The table lists ionisation energy, minimum direct gap and electron affinity for 9 films that contain gallium. I calculated all values with PBE+D3 in VASP 6.6.1. All structures had been relaxed with PBEsol first.

| crystal | crystal structure | film | ionisation energy (eV) | minimum direct gap (eV) | electron affinity (eV) |
|---|---|---|---|---|---|
| GaInSbAs(11-20) | P3m1 | 8.6 Å | 4.837 | 1.0 | 3.84 |
| AlGaInSb3(100) | Imm2 | 4.4 Å | 4.810 | 0.9 | 3.89 |
| Ga5SbAs4(100) | Imm2 | 8.2 Å | 4.830 | 0.9 | 3.91 |
| AlGaBP3(010) | Imm2 | 3.6 Å | 5.181 | 1.5 | 3.92 |
| AlGa2Sb3(010) | Imm2 | 13.0 Å | 4.586 | 1.1 | 4.04 |
| GaAlAs2(11-20) | R3m | 12.1 Å | 5.119 | 1.3 | 4.19 |
| Al4GaAs5(100) | I-4 | 9.0 Å | 4.887 | 0.6 | 4.33 |
| GaP(110) | zinc blende | 9.6 Å | 5.308 | 1.7 | 4.36 |
| Ga2O3(100) | C2/m | 6.0 Å | 7.040 | 2.3 | 4.78 |

The electron affinity is largest for Ga2O3(100), with 4.78 eV, and smallest for GaInSbAs(11-20), with 3.84 eV. Where the electron affinity is larger, the ionisation energy is mostly higher as well. Compare AlGa2Sb3(010) and GaInSbAs(11-20). The electron affinity of AlGa2Sb3(010) is larger (4.04 eV against 3.84 eV), but its ionisation energy, 4.586 eV, is lower than that of GaInSbAs(11-20), 4.837 eV.